For 13 crystals of four elements, the shear modulus, elastic constant C33, transverse speed of sound and elastic constant C11 were computed with PET-OMAD-S in UPET 0.3.1, and the results appear in the table.

\begin{tabular}{lrrrrr}
\hline
crystal & structure & shear modulus (GPa) & C33 (GPa) & transverse speed of sound (km/s) & C11 (GPa) \\
\hline
TiZnCdSe4 & I-4 & 13 & 38.2 & 1.6 & 47.04 \\
SiGe4Sn8Pb3 & P3m1 & 18 & 80.4 & 1.7 & 67.31 \\
MgZn2Se2S & I-4m2 & 22 & 82.4 & 2.3 & 99.50 \\
Cd2Hg2SeS3 & P3m1 & 15 & 89.2 & 1.5 & 77.07 \\
Al3Ga3Sb5P & P3m1 & 27 & 102.3 & 2.4 & 92.52 \\
Sc2AlGaSe6 & R3 & 27 & 108.8 & 2.4 & 109.55 \\
CuAg4AuSn6 & R-3 & 17 & 125.2 & 1.4 & 87.89 \\
YSc2In3N6 & P3m1 & 100 & 327.4 & 3.8 & 335.21 \\
YSc2GaN4 & I4/mmm & 119 & 388.0 & 4.7 & 328.20 \\
HfNb2CN2 & P3m1 & 142 & 397.3 & 3.7 & 446.57 \\
Zr2HfTiN4 & P-6m2 & 144 & 490.4 & 4.1 & 447.07 \\
Zr2NbCN2 & I4mm & 146 & 515.1 & 4.4 & 429.12 \\
TiTaWC3 & I4mm & 159 & 590.3 & 3.6 & 517.77 \\
\hline
\end{tabular}

- The elastic constant C33 ranged from 38.2 GPa for TiZnCdSe4 to 590.3 GPa for TiTaWC3.
- Crystals with a higher elastic constant C11 mostly had a higher elastic constant C33 as well.
- A counterexample came from MgZn2Se2S and CuAg4AuSn6: with 99.50 GPa the elastic constant C11 of MgZn2Se2S was higher than the 87.89 GPa of CuAg4AuSn6, but its elastic constant C33 of 82.4 GPa was lower than 125.2 GPa.